Point defects in crystals that contain silicon: computed maximum atomic spin moment and gap between filled and empty levels

Below you find the maximum atomic spin moment and gap between filled and empty levels for 10 point defects in crystals that contain silicon. The numbers are calculated values. We used PBEsol in CP2K. The geometry of each crystal was relaxed earlier, using HSE06.

| crystal | crystal structure | defect | max. spin moment of an atom (μB) | gap between filled and empty levels (eV) |
|---|---|---|---|---|
| SiGe4SnN8 | I-4 | Ge vacancy, cell of 27 atoms | 0.835 | 0.000 |
| HfSiO4 | I4_1/amd | Ir-doped, cell of 48 atoms | 0.685 | 0.478 |
| Si3N4 | P6_3/m | Mn-doped, cell of 42 atoms | 2.607 | 0.044 |
| MgSiO3 | C2/c | B-doped, cell of 40 atoms | 0.742 | 0.447 |
| ZrSiO4 | I4_1/amd | Bi-doped, cell of 48 atoms | 0.421 | 0.452 |
| SiO2 | P3_221 | Mg-doped, cell of 27 atoms | 0.481 | 0.632 |
| SiN2 | Pa-3 | Rh-doped, cell of 48 atoms | 0.463 | 0.118 |
| Bi2SiO5 | Cmc2_1 | Ge-doped, cell of 32 atoms | 0.713 | 0.944 |
| ZnCu2SiS4 | Pmn2_1 | In-doped, cell of 32 atoms | 0.405 | 0.000 |
| BaSi2 | Pnma | 3.12% Cl | 0.236 | 0.179 |

Knowing the maximum atomic spin moment of a crystal in this table does not tell you much about its gap between filled and empty levels. The 5 crystals that contain oxygen have a mean gap between filled and empty levels of 0.591 eV. For the others the mean is 0.068 eV.